Computed volume per atom, density and formation energy of crystals of space group I-42m that contain oxygen

For 12 crystals of space group I-42m that contain oxygen, we calculated the volume per atom, density and formation energy with SevenNet-0, using SevenNet 0.13.0. The results are collected in the table.

```
crystal    volume per atom (Å³)  density (g/cm³)  formation energy (eV/atom)
Zr3HfO8                    11.6              6.9                      −3.385
KLaHf2O6                   13.8              7.6                      −3.315
NaLaTi2O6                  11.8              5.0                      −3.067
SrCaNb2O6                  13.2              5.2                      −2.765
NaLaZr2O6                  14.0              5.2                      −3.139
Zr2HfNbO8                  11.5              7.0                      −3.117
KScNb2O6                   12.4              4.9                      −2.535
Hf3SiO8                    10.7              9.0                      −3.350
InAgSi2O6                   9.4              6.6                      −1.697
BaSc2HfO6                  13.1              6.4                      −3.253
NaLaHf2O6                  13.5              7.6                      −3.302
MgZn2CdO4                  13.4              5.1                      −1.641
```

In this table, the volume per atom and the density show no clear relation. The density of a crystal is its mean atomic mass divided by its volume per atom. Taking the mass in u and the volume in Å³, we multiply the quotient by 1.6605 to obtain g/cm³. Averaged over the 4 crystals that contain lanthanum, the volume per atom comes to 13.3 Å³. The other crystals average 11.9 Å³. The volume per atom is practically the same for NaLaHf2O6 (13.5 Å³) and for MgZn2CdO4 (13.4 Å³). Even so, the density of NaLaHf2O6 is 7.6 g/cm³ and that of MgZn2CdO4 is 5.1 g/cm³. The largest volume per atom in the table belongs to NaLaZr2O6 and the smallest volume per atom to InAgSi2O6.